The table lists the formation energy, Debye temperature and minimum optical phonon frequency of 13 crystals of three elements. All values were calculated with MACE-MPA-0 in MACE 0.3.16.

<table>
<tr><th>crystal</th><th>formation energy (eV/atom)</th><th>elastic Debye temperature (K)</th><th>min. optical phonon at Γ (cm⁻¹)</th></tr>
<tr><td>GaAlN2 (P3m1)</td><td>-0.992</td><td>704.9</td><td>173.33</td></tr>
<tr><td>Hf3V2N5 (Immm)</td><td>-1.487</td><td>473.9</td><td>83.79</td></tr>
<tr><td>SiGeSn2 (P-4m2)</td><td>0.080</td><td>238.3</td><td>66.59</td></tr>
<tr><td>AlCuO2 (P3m1)</td><td>-1.790</td><td>420.3</td><td>100.93</td></tr>
<tr><td>Co3NiTe4 (P2/m)</td><td>-0.107</td><td>289.7</td><td>60.07</td></tr>
<tr><td>Zr2V3Mn (R-3m)</td><td>-0.092</td><td>327.0</td><td>124.38</td></tr>
<tr><td>Zr7HfN8 (C2/m)</td><td>-1.756</td><td>580.3</td><td>100.34</td></tr>
<tr><td>TaNbRu2 (Pmmm)</td><td>-0.263</td><td>296.7</td><td>63.76</td></tr>
<tr><td>Nb2Cd3Bi4 (P-43m)</td><td>0.369</td><td>107.9</td><td>-30.36</td></tr>
<tr><td>MnFe3B4 (Pm)</td><td>-0.422</td><td>794.5</td><td>172.08</td></tr>
<tr><td>PdIrSi2 (Pmc2_1)</td><td>-0.620</td><td>369.0</td><td>67.16</td></tr>
<tr><td>NbVNi6 (C2/m)</td><td>-0.259</td><td>491.2</td><td>133.98</td></tr>
<tr><td>Sc3GaN (Pm-3m)</td><td>-1.185</td><td>583.6</td><td>167.94</td></tr>
</table>

Where the minimum optical phonon frequency is higher, the Debye temperature is mostly higher too. Zr2V3Mn and Hf3V2N5 break the tendency. With 124.38 cm⁻¹, the minimum optical phonon frequency of Zr2V3Mn is higher than the 83.79 cm⁻¹ of Hf3V2N5. Its Debye temperature, 327.0 K, is lower than the 473.9 K of Hf3V2N5. GaAlN2 has the highest minimum optical phonon frequency in the table, at 173.33 cm⁻¹. Nb2Cd3Bi4 has the lowest, at -30.36 cm⁻¹. 3 crystals in the table contain niobium. Their mean minimum optical phonon frequency is 55.79 cm⁻¹. The others average 111.66 cm⁻¹. In the table, negative phonon frequencies stand for imaginary ones. An imaginary frequency means the structure is not stable in this form.